Here are gap between filled and empty levels and substitution energy of 6 point defects in crystals that contain tantalum. Every number comes from a PBE calculation in CP2K.

| crystal | crystal structure | defect | gap between filled and empty levels (eV) | substitution energy (eV) |
|---|---|---|---|---|
| YTaO4 | P2/c | Lu-doped, cell of 24 atoms | 4.127 | 0.3 |
| LaLuTa2O8 | C2 | Nb-doped, cell of 24 atoms | 3.639 | 0.9 |
| TaNO | P2_1/c | Nb-doped, cell of 24 atoms | 1.896 | 0.9 |
| K2TaNbO6 | Pmm2 | Zr-doped, cell of 40 atoms | 0.000 | 1.1 |
| LaTi2TaO8 | I-4m2 | Sb-doped, cell of 36 atoms | 0.000 | 7.9 |
| LuTaO4 | P2/c | Ti-doped, cell of 24 atoms | 0.000 | 2.7 |

Sorting by substitution energy roughly reverses the order by gap between filled and empty levels, with a higher substitution energy usually meaning a smaller gap between filled and empty levels. Defect energies are for neutral defects, with atoms exchanged with the pure elements.